Here we collect volume per atom and density of states near the Fermi level of 8 crystals of space group P-6m2, each value calculated with PBEsol+SOC using VASP.

| crystal | volume per atom (Å³) | DOS within 0.2 eV of the Fermi level (states/eV per atom) |
|---|---|---|
| TaNbC2 | 11.4 | 0.81 |
| HfNbC2 | 12.1 | 0.69 |
| Mo2SbAs | 17.4 | 0.56 |
| Mo2AsN | 12.6 | 0.54 |
| NbWC2 | 10.8 | 0.52 |
| Mo2AsP | 14.9 | 0.43 |
| Mo2BAs | 13.3 | 0.38 |
| NbAlC2 | 10.7 | 0.12 |

For the density of states near the Fermi level, TaNbC2 leads the table with 0.81 states/eV per atom, and NbAlC2 comes last with 0.12 states/eV per atom. Comparing the volume per atom with the density of states near the Fermi level across the table reveals no clear pattern. NbWC2 and NbAlC2 have nearly the same volume per atom (10.8 Å³ and 10.7 Å³), but their density of states near the Fermi level differs clearly: 0.52 states/eV per atom against 0.12 states/eV per atom.